Computed values of lattice parameter c and band gap for crystals of space group Cc that contain boron

This table contains 7 crystals of space group Cc that contain boron together with their lattice parameter c and band gap. None of the values were taken from elsewhere, since I calculated all of them with PBE in VASP. I should mention that PBE usually gives band gaps that are smaller than the measured values. Not all of these crystals are necessarily possible to make, and calculations like mine cannot show which are. Some exist only on paper.

| crystal | c (Å) | band gap (eV) |
|---|---|---|
| FeNi3B3 | 7.7929 | 0.00 |
| B3SbP2 | 5.8327 | 0.89 |
| BaLiB3S6 | 8.4904 | 2.80 |
| B3SbAs2 | 6.0794 | 0.98 |
| SrLiB3S6 | 8.1304 | 2.89 |
| CuPdIr2B2 | 5.4855 | 0.00 |
| ZnPdIr2B2 | 5.5617 | 0.00 |

As far as I can see, the band gap tends to be larger where the lattice parameter c is larger, with some exceptions. For FeNi3B3 and B3SbP2, the relation is reversed. The lattice parameter c of FeNi3B3 is larger (7.7929 Å against 5.8327 Å), but its band gap is smaller (0.00 eV against 0.89 eV). Of all the crystals in the table, BaLiB3S6 has the largest lattice parameter c (8.4904 Å) and CuPdIr2B2 the smallest (5.4855 Å).